Each of the 10 crystals that contain palladium in this table has its Poisson's ratio and Young's modulus given, calculated with PET-OMat-S in UPET.

\begin{tabular}{lrr}
\hline
crystal & Poisson's ratio & Young's modulus (GPa) \\
\hline
CuPdSn2 (P-3m1) & 0.387 & 58.8 \\
InAu2Pd (Pmmm) & 0.402 & 72.1 \\
SrLaPd4Ge4 (P4/mmm) & 0.340 & 81.0 \\
ScInPd2 (Heusler) & 0.376 & 88.0 \\
CuPd3 (Pmmm) & 0.370 & 121.7 \\
Pd2PtWSi4 (Pm) & 0.334 & 158.3 \\
MnPd2Ru (Pmmm) & 0.328 & 175.4 \\
Ni3PdRu4Si4 (Pm) & 0.335 & 209.6 \\
CoNiPdPt (Pmmm) & 0.290 & 221.0 \\
Co6PdRu (Pmm2) & 0.281 & 243.2 \\
\hline
\end{tabular}

The Poisson's ratio ranges from 0.281 for Co6PdRu up to 0.402 for InAu2Pd. Crystals with a higher Young's modulus mostly have a lower Poisson's ratio. Compare InAu2Pd and CuPdSn2. The Young's modulus of InAu2Pd is higher, 72.1 GPa against 58.8 GPa, but its Poisson's ratio is higher: 0.402 against 0.387. Of the crystals here, 3 contain ruthenium. The Poisson's ratio averages 0.315 among them and 0.357 among the rest.